### Calculated effective hole mass, mean nearest-neighbour distance and minimum direct gap of crystals that contain oxygen

The following table holds results for 9 crystals that contain oxygen, namely their effective hole mass, mean nearest-neighbour distance and minimum direct gap. These were computed with PBEsol in CP2K 2026.2.

| crystal | structure | hole mass (mₑ) | mean nearest-neighbour distance (Å) | minimum direct gap (eV) |
|---|---|---|---|---|
| La2HfPbO6 | R-3 | 0.9 | 2.17 | 2.5 |
| TiSnO3 | cubic perovskite | 0.3 | 2.12 | 1.0 |
| SiO2 | Fddd | 2.2 | 1.62 | 6.1 |
| YTaO4 | P2_1 | 1.8 | 2.03 | 3.3 |
| Si3GeO8 | C2 | 2.3 | 1.64 | 4.5 |
| Zr2HfPb3O9 | P3m1 | 0.7 | 2.12 | 2.8 |
| Ba2ZrHfO6 | Fm-3m | 1.2 | 2.25 | 3.2 |
| Ca3SeO2 | P-3m1 | 0.5 | 2.53 | 1.6 |
| YAsO4 | I4_1/a | 1.7 | 1.83 | 3.5 |

At 6.1 eV, the minimum direct gap of SiO2 is the largest in this set, while TiSnO3 has the smallest minimum direct gap, 1.0 eV. As a general tendency, the effective hole mass and the minimum direct gap rise together: crystals whose effective hole mass is larger usually have a larger minimum direct gap. This does not hold for La2HfPbO6 and Zr2HfPb3O9. Although La2HfPbO6 has the larger effective hole mass of the two (0.9 mₑ against 0.7 mₑ), its minimum direct gap is smaller, at 2.5 eV against 2.8 eV.